Here are 6 crystals that contain gallium. For each I give the elastic constant C44 and band gap as I calculated them at the RPBE+D3 level with GPAW.

| crystal | structure | C44 (GPa) | band gap (eV) |
|---|---|---|---|
| Li2LaGa | Heusler | 22.53 | 0.00 |
| GaAs | wurtzite | 32.16 | 0.36 |
| GaSb | zinc blende | 37.96 | 0.00 |
| GaAs | zinc blende | 52.66 | 0.36 |
| GaP | zinc blende | 63.70 | 1.68 |
| GaN | zinc blende | 134.56 | 1.50 |

There is a loose tendency for crystals with a larger band gap to have a higher elastic constant C44 too. One case that goes against this is GaAs (wurtzite) and GaSb: GaAs (wurtzite) has the larger band gap of the two (0.36 eV against 0.00 eV), yet its elastic constant C44 of 32.16 GPa is lower than the 37.96 GPa of GaSb.